Computed lattice parameter c, Poisson's ratio and transverse speed of sound for a set of crystals of space group C2/m that contain iridium

Calculations with SevenNet-l3i5 in SevenNet 0.13.0 supply the lattice parameter c, Poisson's ratio and transverse speed of sound of the 9 crystals of space group C2/m that contain iridium gathered in the following table.

| crystal | c (Å) | Poisson's ratio | transverse speed of sound (km/s) |
|---|---|---|---|
| CuIr | 6.70 | 0.42 | 1.519 |
| AgPt2Ir | 5.01 | 0.37 | 1.619 |
| AgIrRu2 | 4.76 | 0.40 | 1.816 |
| IrGe | 5.57 | 0.39 | 1.858 |
| Cu2AgIr | 5.05 | 0.36 | 2.000 |
| NiPt2Ir2 | 4.78 | 0.34 | 2.079 |
| CoRhIr2 | 4.67 | 0.33 | 2.571 |
| Co5Ir | 7.24 | 0.31 | 2.836 |
| Co4Ir | 6.23 | 0.28 | 2.934 |

At the top of the range in lattice parameter c stands Co5Ir with 7.24 Å, while CoRhIr2, with 4.67 Å, sits at the bottom. Here the lattice parameter c and the Poisson's ratio appear to vary independently of each other. Averaged over the 3 crystals that contain silver, the lattice parameter c comes to 4.94 Å, while the others average 5.87 Å.